Results for films with (100) faces: density of states near the Fermi level and net spin moment per atom

We computed the density of states near the Fermi level and net spin moment per atom of 13 films with (100) faces at the PBE level in VASP, and the table gathers the values.

| crystal | crystal structure | film | DOS within 0.2 eV of the Fermi level (states/eV per atom) | net moment per atom (μB) |
|---|---|---|---|---|
| NbVO4(100) | P-42_1m | 7.1 Å | 0.425 | 0.333 |
| MnFe2Co3(100) | – | 8 Å, Mn at the surface | 0.874 | 2.414 |
| YFeAsS(100) | P4/nmm | 8.9 Å | 0.444 | 0.517 |
| AlCo2Ni(100) | I4/mmm | 5.3 Å | 1.355 | 0.807 |
| La2NiS4(100) | I4/mmm | 9.4 Å | 0.478 | 0.164 |
| Mn2AlB2(100) | Cmmm | 5.8 Å | 0.635 | 0.754 |
| Fe2CoNi(100) | I-4m2 | 3.5 Å | 1.026 | 2.111 |
| MnAlGe(100) | P4/nmm | 7.8 Å | 0.619 | 0.840 |
| FePd3(100) | Pmmn | 8.9 Å | 0.858 | 1.026 |
| TiAu3(100) | I4/mmm | 6.4 Å | 0.818 | 0.000 |
| Fe2Co3Pt(100) | – | 8 Å, Pt at the surface | 1.066 | 1.883 |
| KMnP(100) | P4/nmm | 9.5 Å | 0.602 | 0.751 |
| TiVO4(100) | Cmmm | 9.8 Å | 0.332 | 0.167 |

On the whole, the density of states near the Fermi level rises with the net spin moment per atom. One exception is given by YFeAsS(100) and TiAu3(100): the net spin moment per atom is larger for YFeAsS(100) (0.517 μB) than for TiAu3(100) (0.000 μB), while the density of states near the Fermi level is lower for YFeAsS(100) (0.444 states/eV per atom) than for TiAu3(100) (0.818 states/eV per atom). Of the crystals listed, 4 contain cobalt. Their net spin moment per atom averages 1.804 μB, against 0.506 μB for the remaining ones.